Take 14 crystals of space group Pa-3. Their formation energy, volume per atom and density were worked out with MACE-MPA-0 in MACE, and that is what the table shows.

\begin{tabular}{lrrr}
\hline
crystal & formation energy (eV/atom) & volume per atom (Å³) & density (g/cm³) \\
\hline
SiP2 & -0.130 & 15.8 & 3.15 \\
MgO2 & -1.839 & 9.9 & 3.16 \\
SnS2O6 & -1.438 & 15.5 & 3.31 \\
P2C & 1.361 & 12.2 & 3.36 \\
VS2 & -0.661 & 16.1 & 3.96 \\
GaHO2 & -1.610 & 7.7 & 5.52 \\
GeO2 & -1.563 & 9.0 & 6.41 \\
SnO2 & -1.724 & 11.4 & 7.29 \\
RuO2 & -1.056 & 10.0 & 7.35 \\
PtS2 & -0.095 & 17.2 & 8.36 \\
RhTe2 & -0.450 & 23.1 & 8.58 \\
OsS2 & -0.376 & 15.1 & 9.33 \\
AuSb2 & -0.081 & 26.0 & 9.38 \\
PbO2 & -0.955 & 13.6 & 9.75 \\
\hline
\end{tabular}

- Looking across the table, a larger volume per atom tends to come with a higher formation energy.
- An exception is VS2: its volume per atom is larger than that of P2C (16.1 Å³ against 12.2 Å³), yet its formation energy is lower (-0.661 eV/atom against 1.361 eV/atom).
- SiP2 and SnS2O6 have nearly the same volume per atom, 15.8 Å³ and 15.5 Å³, yet their formation energies are clearly apart, at -0.130 eV/atom and -1.438 eV/atom.
- If you run down the column, AuSb2 has the largest volume per atom at 26.0 Å³, and GaHO2 has the smallest at 7.7 Å³.